We consider 13 crystals of space group C2/m. Their band gap, maximum zone-centre phonon frequency without LO shift and density of states near the Fermi level were calculated with the unnamed code at the PBEsol level and are listed below.

| crystal | band gap (eV) | max. phonon at Γ, no LO shift (cm⁻¹) | DOS within 0.2 eV of the Fermi level (states/eV per atom) |
|---|---|---|---|
| InSn | 0.0 | 115.80 | 0.47 |
| In3Ag2 | 0.0 | 151.85 | 0.35 |
| TaW6 | 0.0 | 217.05 | 0.39 |
| Nb5V2 | 0.0 | 221.65 | 1.53 |
| Ta2NbTe6 | 0.0 | 246.91 | 0.39 |
| Ga4Ni3 | 0.0 | 287.81 | 0.46 |
| TaNbAl6 | 0.0 | 370.46 | 0.14 |
| Pd5Si3Ge2 | 0.0 | 382.03 | 0.34 |
| Al5Ni | 0.0 | 395.59 | 0.39 |
| W2MoSi6 | 0.0 | 444.60 | 0.09 |
| TiNbCN | 0.0 | 668.86 | 0.35 |
| ZnAlIr4B4 | 0.0 | 689.35 | 0.21 |
| Ba3IrO6 | 0.0 | 709.32 | 0.33 |

The maximum zone-centre phonon frequency without LO shift ranges from 115.80 cm⁻¹ for InSn to 709.32 cm⁻¹ for Ba3IrO6. On the whole, the crystals with the higher maximum zone-centre phonon frequency without LO shift are those with the lower density of states near the Fermi level. An exception is Ga4Ni3. Its maximum zone-centre phonon frequency without LO shift of 287.81 cm⁻¹ exceeds the 151.85 cm⁻¹ of In3Ag2, but its density of states near the Fermi level, 0.46 states/eV per atom, is higher than that of In3Ag2, 0.35 states/eV per atom. A further exception is found when TiNbCN is compared with TaNbAl6: TiNbCN has the higher maximum zone-centre phonon frequency without LO shift (668.86 cm⁻¹ against 370.46 cm⁻¹), yet its density of states near the Fermi level is higher than that of TaNbAl6 (0.35 states/eV per atom against 0.14 states/eV per atom).